The effective hole mass, minimum direct gap and effective electron mass shown here were calculated for 15 crystals of three elements with Quantum ESPRESSO at the revPBE level. Structure relaxation had been done beforehand with PBEsol. Mean atomic masses are taken from the formulas, not from the calculations.

```
crystal   structure  hole mass (mₑ)  mean atomic mass (u)  minimum direct gap (eV)  electron mass (mₑ)
ZnHgS2         P3m1           0.256                  82.5                    0.612                 0.1
MgNb2O6        P2/c           3.224                  34.0                    0.742                 4.4
Tl2SnSe3        P-1           0.367                 127.4                    0.812                 0.3
Pb6TeSe5      P-6m2           0.297                 147.1                    0.893                 0.2
BeHgS2         P3m1           0.422                  68.4                    0.915                 0.2
MgHgS2         P3m1           0.356                  72.3                    0.930                 0.1
HfSiC2         P3m1           0.862                  57.6                    0.998                 0.6
TiSiO4         Cmmm           1.844                  23.3                    1.164                 0.9
Ga5InN6          Cm           0.421                  45.6                    1.363                 0.1
YGa5N6           Cm           1.415                  43.5                    1.927                 0.2
SiGe5N8        R-3m           0.781                  35.9                    2.324                 0.4
Sc2SO2     P6_3/mmc           0.919                  30.8                    2.849                 0.8
BaPS3        P2_1/c           1.353                  52.9                    3.198                 1.2
B6PN5            R3           1.352                  13.8                    4.037                 0.4
LiPN2         I-42d           1.256                  16.5                    4.780                 0.5
```

In general, the mean atomic mass decreases as the minimum direct gap increases, though not in every case. The trend does not always hold. HfSiC2 has a larger minimum direct gap than MgNb2O6 (0.998 eV against 0.742 eV), yet its mean atomic mass is higher: 57.6 u compared with 34.0 u. The largest minimum direct gap belongs to LiPN2 with 4.780 eV, the smallest minimum direct gap to ZnHgS2 with 0.612 eV. Splitting the table by whether the crystals contain phosphorus gives a mean minimum direct gap of 4.005 eV for those 3 and 1.294 eV for the others.